For 16 crystals with the zinc-blende structure, the table gives the band gaps. These are calculated values, obtained with HSE06 in PySCF 2.15.1. The structures used here come from an earlier relaxation with PBE. Unlike the other columns, the mean atomic mass is taken from the formula rather than calculated.

```
crystal,band gap (eV),mean atomic mass (u)
HgTe,0.000,164.09
CdTe,1.176,120.00
InSb,0.000,118.29
CdSe,1.095,95.69
InAs,0.000,94.87
SiSn,1.016,73.40
CdS,1.730,72.23
BSb,1.309,66.28
SnC,1.929,65.36
ZnS,2.928,48.72
BAs,1.941,42.87
GaN,2.597,41.87
TiC,1.102,29.94
LiCl,7.148,21.20
SiC,2.391,20.05
BN,5.964,12.41
```

In the series CdS 1.730 eV, CdSe 1.095 eV, CdTe 1.176 eV, with one element changing down its group, the band gap does not follow a single direction. The mean atomic mass and the band gap tend to move in opposite directions, so a higher mean atomic mass usually comes with a smaller band gap. The trend does not hold for SnC and TiC. With 65.36 u against 29.94 u, SnC has the higher mean atomic mass, and still its band gap, at 1.929 eV, is larger than that of TiC, at 1.102 eV.